Comparing density and mean nearest-neighbour distance across crystals that contain tellurium

The density and mean nearest-neighbour distance shown below were not measured but calculated, with LDA in CP2K, for 10 crystals that contain tellurium.

```
crystal              density (g/cm³)  mean nearest-neighbour distance (Å)
GeSb2Te4 (I-4m2)               6.415                                 2.96
Tl2Te5 (I4/m)                  7.465                                 2.91
MnBi2Te2Se2 (R-3m)             7.718                                 2.84
SbAs2Te2S (P-3m1)              6.457                                 2.83
ZrTiSn2Te8 (P2/m)              6.558                                 2.82
Ge3Sb2Te3Se3 (C2/m)            6.259                                 2.77
Sb4Te3Se3 (Pm)                 6.257                                 2.76
FeTe (rock salt)               7.920                                 2.68
GaAgTe2 (I-42d)                6.113                                 2.65
Hg5TeSeS3 (Imm2)               7.992                                 2.58
```

Reading down the column, we find that the mean nearest-neighbour distance is largest for GeSb2Te4, at 2.96 Å, and smallest for Hg5TeSeS3, at 2.58 Å. For these crystals, the mean nearest-neighbour distance varies without any clear link to the density. LDA usually gives volumes slightly smaller than measured ones, and so densities that are slightly too high.